This memo reports density, band gap, formation energy and mean nearest-neighbour distance for 9 crystals that contain sodium. All values come from PBEsol calculations in SIESTA.

| crystal | structure | density (g/cm³) | band gap (eV) | formation energy (eV/atom) | mean nearest-neighbour distance (Å) |
|---|---|---|---|---|---|
| Cs4BaNa7 | P-3m1 | 2.13 | 0.0 | -0.0249 | 4.0291 |
| Na4SrSeC | P-6m2 | 2.65 | 0.0 | 0.0384 | 2.7976 |
| Na2AgF4 | Cmmm | 3.55 | 0.0 | -2.0501 | 2.1538 |
| NaZn2Al2 | I4/mmm | 3.68 | 0.0 | 0.1357 | 2.7041 |
| NaFeF3 | Cmcm | 3.98 | 0.0 | -2.4585 | 2.1011 |
| NaSb | Fd-3m | 4.39 | 0.0 | -0.1709 | 3.2887 |
| NaCu4S4 | P-3m1 | 4.57 | 0.0 | -0.4068 | 2.2936 |
| Na2CoPbO4 | C2/m | 6.39 | 0.0 | -1.2257 | 2.1873 |
| NaTl3 | Cu3Au type | 9.66 | 0.0 | -0.0845 | 3.3813 |

In general, where the formation energy is higher, the mean nearest-neighbour distance is larger too. Compare NaZn2Al2 and NaTl3. The formation energy of NaZn2Al2 is higher, 0.1357 eV/atom against -0.0845 eV/atom, yet its mean nearest-neighbour distance of 2.7041 Å is smaller than the 3.3813 Å of NaTl3. The formation energy ranges from -2.4585 eV/atom for NaFeF3 up to 0.1357 eV/atom for NaZn2Al2.